The following table covers 7 crystals that contain niobium. Their mean nearest-neighbour distance, formation energy and Fermi velocity are not measured values but results of PBE+SOC calculations that I carried out with VASP 6.6.1.

```
crystal             mean nearest-neighbour distance (Å)  formation energy (eV/atom)  mean Fermi velocity (×10⁵ m/s)
Nb3Ag (Cu3Au type)                                2.946                        0.25                           3.593
NbN (rock salt)                                   2.227                       -0.87                           7.910
TaNbW2 (F-43m)                                    2.802                       -0.05                           6.636
NbRu (P4/mmm)                                     2.762                       -0.16                           4.391
NbRu (R-3m)                                       2.783                        0.08                           3.999
NbRu (CsCl type)                                  2.754                       -0.13                           3.178
NbRu (Cmmm)                                       2.672                       -0.04                           4.444
```

The mean nearest-neighbour distance is largest for Nb3Ag and smallest for NbN, with values of 2.946 Å and 2.227 Å. As a tendency, the formation energy and the mean nearest-neighbour distance rise together: the crystals whose formation energy is higher are mostly those whose mean nearest-neighbour distance is larger. NbRu (Cmmm) does not fit this tendency: its formation energy is higher than that of NbRu (P4/mmm) (-0.04 eV/atom against -0.16 eV/atom), yet its mean nearest-neighbour distance is smaller (2.672 Å against 2.762 Å).